Here we look at 17 crystals of space group Imm2. Their volume per atom, density, Poisson's ratio and formation energy were calculated with SevenNet-0 in SevenNet and are given in the table.

\begin{tabular}{lrrrr}
\hline
crystal & volume per atom (Å³) & density (g/cm³) & Poisson's ratio & formation energy (eV/atom) \\
\hline
SiC & 10.501 & 3.17 & 0.2522 & 0.0788 \\
Al4BAs5 & 21.421 & 3.82 & 0.2971 & -0.3002 \\
AlGa3InP5 & 21.838 & 3.85 & 0.3216 & -0.4195 \\
Mg2Zn2CdO5 & 13.184 & 4.68 & 0.3545 & -1.8439 \\
Mg2Zn2SiGeO8 & 10.217 & 4.74 & 0.2974 & -2.1618 \\
AlGa3InAs5 & 24.835 & 4.85 & 0.3071 & -0.3474 \\
ZnCd2TeS2 & 27.157 & 4.91 & 0.3681 & -0.5842 \\
AlGa3InSb5 & 31.366 & 5.08 & 0.3389 & -0.1402 \\
AlGa3InN5 & 12.282 & 5.69 & 0.2942 & -0.5525 \\
ZrTiCrN3 & 10.416 & 6.19 & 0.3406 & -1.2578 \\
Zn3Hg2Se5 & 26.408 & 6.24 & 0.3545 & -0.5026 \\
Zr2TaRuO8 & 12.452 & 6.58 & 0.3550 & -2.6353 \\
ZrNbCrN3 & 10.904 & 7.06 & 0.3940 & -0.9932 \\
Ta3Nb3As2P4 & 16.778 & 9.03 & 0.3400 & -0.7907 \\
NaLi2Lu3Rh3Sb3 & 18.382 & 9.30 & 0.4159 & -0.6711 \\
Ta3AsP2 & 16.604 & 11.33 & 0.3456 & -0.7469 \\
ZrAu7Pt & 18.125 & 16.95 & 0.4576 & -0.2718 \\
\hline
\end{tabular}

Of the crystals in the table, ZrAu7Pt has the highest Poisson's ratio, at 0.4576, and SiC has the lowest Poisson's ratio, at 0.2522. On the whole, the density goes up with the Poisson's ratio: where the Poisson's ratio is higher, the density tends to be higher too. ZnCd2TeS2 and Ta3Nb3As2P4 go against this. Although ZnCd2TeS2 has the higher Poisson's ratio of the two, 0.3681 against 0.3400, its density is lower, 4.91 g/cm³ against 9.03 g/cm³. If we split the table, the 4 crystals that contain zirconium come to a mean Poisson's ratio of 0.3868, compared with 0.3298 for the others.